This table holds the gap between filled and empty levels and maximum atomic spin moment of 7 germanium vacancies, calculated with r2SCAN in VASP. Structure relaxation was done earlier, with PBEsol.

| crystal | crystal structure | defect | gap between filled and empty levels (eV) | max. spin moment of an atom (μB) |
|---|---|---|---|---|
| SiGe2SnO8 | Immm | Ge vacancy, cell of 35 atoms | 0.00 | 0.49 |
| Li4GeO4 | Cmcm | Ge vacancy, cell of 35 atoms | 0.16 | 0.79 |
| Mg2SiGeO6 | R3 | Ge vacancy, cell of 39 atoms | 0.00 | 0.53 |
| SiGeO4 | P2_1 | Ge vacancy, cell of 23 atoms | 1.45 | 0.84 |
| GeSnO4 | Pmn2_1 | Ge vacancy, cell of 23 atoms | 0.00 | 0.66 |
| Si3Ge3N8 | Cc | Ge vacancy (site 3 of 3), cell of 27 atoms | 0.12 | 0.39 |
| TiGeO4 | I4_1/a | Ge vacancy, cell of 23 atoms | 0.39 | 0.68 |

As a rule in this table, a larger gap between filled and empty levels goes together with a larger maximum atomic spin moment. I note the Ge vacancy in Si3Ge3N8 against the Ge vacancy in Mg2SiGeO6 as an exception: the gap between filled and empty levels is 0.12 eV vs. 0.00 eV, so the gap between filled and empty levels of the Ge vacancy in Si3Ge3N8 is larger, while its maximum atomic spin moment, 0.39 μB, is smaller than the 0.53 μB I get for the Ge vacancy in Mg2SiGeO6.